**Computed volume per atom and density for crystals of space group P1**

For 10 crystals of space group P1, the volume per atom and density were calculated with PBE in VASP. The values are collected in the following table. The mean atomic mass in the table is not a calculated result but follows directly from the chemical formula.

| crystal | volume per atom (Å³) | mean atomic mass (u) | density (g/cm³) |
|---|---|---|---|
| Al2Cu | 14.74 | 39.17 | 4.4 |
| Ca4Si3N | 23.12 | 32.32 | 2.3 |
| Be2H3 | 7.74 | 4.21 | 0.9 |
| WCl5 | 32.73 | 60.18 | 3.1 |
| MoSi7 | 15.55 | 36.57 | 3.9 |
| GaIn2P3 | 24.53 | 65.38 | 4.4 |
| TaW2N4 | 10.86 | 86.38 | 13.2 |
| GaAlAs2 | 23.64 | 61.64 | 4.3 |
| Na4AgS3 | 31.08 | 37.00 | 2.0 |
| V3Al13 | 15.59 | 31.47 | 3.4 |

With 13.2 g/cm³, the density of TaW2N4 is the highest in the table. That of Be2H3, 0.9 g/cm³, is the lowest. The mean atomic mass and the density tend to rise together: where the mean atomic mass is higher, the density is mostly higher too. One counterexample is Na4AgS3, whose mean atomic mass of 37.00 u is higher than that of V3Al13 (31.47 u). Its density of 2.0 g/cm³ is nevertheless lower than the 3.4 g/cm³ found for V3Al13. Na4AgS3 has heavier atoms than V3Al13, yet it is less dense. Its volume per atom is 31.08 Å³ against 15.59 Å³, and this accounts for the difference.